Computed substitution energy and distance to the site's neighbours for phosphorus-doped crystals that contain germanium

For 9 phosphorus-doped crystals that contain germanium, the substitution energy and distance to the site's neighbours were calculated with MACE-MPA-0 using MACE 0.3.16, and the results are given in the following table.

| crystal | crystal structure | defect | substitution energy (eV) | mean distance to neighbours (Å) |
|---|---|---|---|---|
| GeSe2 | I-42d | P-doped, cell of 24 atoms | 1.353 | 2.3016 |
| GeSnTeS | R3m | P-doped, cell of 28 atoms | 0.882 | 2.8013 |
| Cu2GeS3 | Imm2 | P-doped, cell of 30 atoms | 0.661 | 2.2288 |
| Si4Ge | R3m | P-doped, cell of 30 atoms | -0.023 | 2.3727 |
| Si3Ge | P3m1 | P-doped, cell of 36 atoms | -0.055 | 2.3754 |
| SiGe3 | P-4m2 | P-doped, cell of 32 atoms | -0.058 | 2.4070 |
| Si5Ge3 | Pm | P-doped, cell of 32 atoms | -0.105 | 2.3713 |
| Si3GeSn2C4 | P3m1 | P-doped, cell of 40 atoms | -0.666 | 2.3906 |
| Si4Ge3C | P-43m | P-doped, cell of 32 atoms | -0.773 | 2.3477 |

The largest distance to the site's neighbours in the table was that of P-doped GeSnTeS (2.8013 Å), and the smallest was that of P-doped Cu2GeS3 (2.2288 Å). No clear relation between the distance to the site's neighbours and the substitution energy was apparent in this table. The defects considered here were neutral. Their energies were calculated for atoms exchanged with the pure elements.